**Band gap and density across crystals that contain selenium**

Table of band gap and density for 9 crystals that contain selenium. The calculations were done in VASP with PW91. Mean atomic mass comes straight from the formula, not from the calculations.

<table>
<tr><th>crystal</th><th>structure</th><th>mean atomic mass (u)</th><th>band gap (eV)</th><th>density (g/cm³)</th></tr>
<tr><td>Pb3TeSe2</td><td>P-3m1</td><td>151.19</td><td>0.53</td><td>7.93</td></tr>
<tr><td>GaAuSe2</td><td>P3m1</td><td>106.16</td><td>0.00</td><td>6.59</td></tr>
<tr><td>CdHgSeS</td><td>R3m</td><td>106.01</td><td>0.00</td><td>6.20</td></tr>
<tr><td>Zn4PtTe4Se</td><td>P4mm</td><td>104.60</td><td>0.00</td><td>7.10</td></tr>
<tr><td>GaAuSeS</td><td>I2_12_12_1</td><td>94.43</td><td>0.00</td><td>6.66</td></tr>
<tr><td>MgCdSe2</td><td>R-3m</td><td>73.66</td><td>0.57</td><td>5.47</td></tr>
<tr><td>GaAgSeS</td><td>I2_12_12_1</td><td>72.16</td><td>0.59</td><td>5.04</td></tr>
<tr><td>MgSe</td><td>rock salt</td><td>51.64</td><td>1.78</td><td>4.11</td></tr>
<tr><td>Mg2SeS</td><td>P-4m2</td><td>39.91</td><td>2.76</td><td>2.67</td></tr>
</table>

Roughly speaking, band gap runs against mean atomic mass: a higher mean atomic mass mostly goes with a smaller band gap. Not every pair follows it. For Pb3TeSe2 the mean atomic mass is 151.19 u and for Zn4PtTe4Se it is 104.60 u, but the band gap of Pb3TeSe2 (0.53 eV) is larger than that of Zn4PtTe4Se (0.00 eV). Splitting the table: the 3 crystals that contain magnesium average 1.70 eV in band gap, the rest 0.19 eV.